Calculated maximum atomic spin moment, substitution energy and distance to the site's neighbours of point defects in crystals that contain zinc

Calculated maximum atomic spin moment, substitution energy and distance to the site's neighbours (method r2SCAN, code unnamed) are tabulated for 6 point defects in crystals that contain zinc.

\begin{tabular}{lrrrrr}
\hline
crystal & crystal structure & defect & max. spin moment of an atom (μB) & substitution energy (eV) & mean distance to neighbours (Å) \\
\hline
MgZn6Te2Se5 & R3m & Fe-doped, cell of 42 atoms & 3.373 & 1.27 & 2.5911 \\
MnZnNi6 & P4/mmm & Cu-doped, cell of 32 atoms & 3.577 & 0.70 & 2.4834 \\
ZnS & P6\_3mc & Re-doped, cell of 48 atoms & 0.474 & 4.83 & 2.3182 \\
MgZn5O6 & Cm & Cu-doped, cell of 36 atoms & 0.661 & 2.60 & 1.9757 \\
Mg3Zn2CdO6 & P31m & Cu-doped, cell of 36 atoms & 0.634 & 2.74 & 1.9704 \\
ZnAlNO & Pca2\_1 & C-doped, cell of 32 atoms & 0.446 & 4.62 & 1.9607 \\
\hline
\end{tabular}

Of all entries, the distance to the site's neighbours is largest for Fe-doped MgZn6Te2Se5, at 2.5911 Å, and smallest for C-doped ZnAlNO, at 1.9607 Å. The distance to the site's neighbours follows the maximum atomic spin moment in most cases: a larger maximum atomic spin moment, a larger distance to the site's neighbours.

Cu-doped MnZnNi6 and Fe-doped MgZn6Te2Se5 do not follow this: Cu-doped MnZnNi6 has the larger maximum atomic spin moment (3.577 μB against 3.373 μB), but its distance to the site's neighbours is smaller (2.4834 Å against 2.5911 Å). The mean distance to the site's neighbours is 1.9689 Å for the 3 crystals that contain oxygen and 2.4642 Å for all others. Charge state: neutral. Reservoir for exchanged atoms: the pure elements.